### Density and volume per atom in a set of crystals of space group P-6m2

In the following table I have gathered the density and volume per atom of 10 crystals of space group P-6m2, which were obtained from PBE calculations carried out in GPAW 26.7.0. It should be said that the mean atomic mass does not come from the calculations but simply from the formula of each crystal.

| crystal | mean atomic mass (u) | density (g/cm³) | volume per atom (Å³) |
|---|---|---|---|
| Pb3Te2Se | 159.3 | 7.9 | 33.682 |
| KSnPBr2 | 69.7 | 3.4 | 33.645 |
| BaSrZr2Se6 | 88.1 | 5.2 | 28.380 |
| NaLiHg | 76.8 | 5.3 | 23.904 |
| Hf4ZnPbC2 | 126.3 | 12.0 | 17.410 |
| TaMo3As4 | 96.1 | 9.6 | 16.677 |
| Al3Cu3Ir2 | 82.0 | 9.2 | 14.860 |
| NiRu5 | 94.0 | 11.7 | 13.352 |
| LuYIr6B2C2 | 121.9 | 15.3 | 13.265 |
| VMoB4 | 31.7 | 6.0 | 8.794 |

Crystals with a higher density tend to have a higher mean atomic mass as well, although this is a general tendency and not a strict rule. When NiRu5 and Pb3Te2Se are compared, the tendency is reversed: NiRu5 has the higher density, 11.7 g/cm³ against 7.9 g/cm³, yet its mean atomic mass is lower, 94.0 u against 159.3 u. Density is the mean atomic mass divided by the volume per atom, so heavier atoms can be offset by a larger volume. This is what happens for Pb3Te2Se: its volume per atom is 33.682 Å³, compared with 13.352 Å³ for NiRu5, which makes it the less dense of the two even though its atoms are heavier. The two ends of the range of density are LuYIr6B2C2, with the highest density of 15.3 g/cm³, and KSnPBr2, with the lowest density of 3.4 g/cm³.

PBE usually gives volumes slightly larger than measured, and therefore densities that are slightly too low.